The following table contains the substitution energy and maximum gap near the Fermi level of 6 point defects in crystals that contain gallium. None of the values are measured. They were obtained from calculations with r2SCAN in the unnamed code.

```
crystal      crystal structure                      defect  substitution energy (eV)  max. gap near the Fermi level (eV)
CaGa2O4                 spinel  Cd-doped, cell of 28 atoms                      3.48                                3.12
Ga3InCu4O8                P2/m  Al-doped, cell of 32 atoms                     -2.83                                1.14
Ca2Ga2O5                  Ima2   P-doped, cell of 36 atoms                      7.17                                1.08
Al3GaIn2N6                P3m1  Ge-doped, cell of 36 atoms                      5.10                                0.62
Al3GaP2N2                 P3m1   B-doped, cell of 32 atoms                     -0.61                                0.33
AlGa2In5Sb8               Amm2  Mg-doped, cell of 32 atoms                      0.03                                0.27
```

Sorting the crystals by substitution energy reveals no consistent pattern in their maximum gap near the Fermi level. In this set, P-doped Ca2Ga2O5 stands at the top in substitution energy, with 7.17 eV, and Al-doped Ga3InCu4O8 at the bottom, with -2.83 eV. Each defect is taken to be neutral, and its energy is computed for atoms exchanged with the pure elements.